The table lists the minimum direct gap and electron affinity of 13 films with (100) faces, all calculated with PBE in Quantum ESPRESSO.

| crystal | crystal structure | film | minimum direct gap (eV) | electron affinity (eV) |
|---|---|---|---|---|
| SnO2(100) | rutile | 9.6 Å | 1.5 | 6.52 |
| GeSnO4(100) | P-42_1m | 9.3 Å | 1.5 | 6.44 |
| HfSnO4(100) | P-42_1m | 4.8 Å | 2.3 | 5.46 |
| GaAlP2(100) | P-4m2 | 5.8 Å | 0.7 | 5.04 |
| Al2In3Sb3As2(100) | Imm2 | 6.7 Å | 0.6 | 4.55 |
| GaIn2N3(100) | I-4m2 | 3.4 Å | 0.9 | 4.32 |
| AlGa4P5(100) | Imm2 | 7.8 Å | 1.4 | 4.10 |
| LaTaSi2O8(100) | I-4m2 | 10.4 Å | 3.0 | 3.97 |
| HfTiO4(100) | C2/m | 10.2 Å | 2.6 | 3.69 |
| ZnCdTe2(100) | Pmn2_1 | 6.8 Å | 1.9 | 3.58 |
| Zn5Se3S2(100) | I-4m2 | 4.0 Å | 2.4 | 3.38 |
| LiSiNO(100) | Pca2_1 | 7.9 Å | 3.5 | 2.47 |
| Si3Se2O4(100) | – | 8 Å, Se at the surface | 3.6 | 2.34 |

On the whole, the minimum direct gap falls as the electron affinity rises: where the electron affinity is larger, the minimum direct gap is mostly smaller. SnO2(100) and Al2In3Sb3As2(100) run against this trend: SnO2(100) has the larger electron affinity (6.52 eV against 4.55 eV), yet its minimum direct gap is larger, 1.5 eV against 0.6 eV. The minimum direct gap ranges from 0.6 eV for Al2In3Sb3As2(100) to 3.6 eV for Si3Se2O4(100).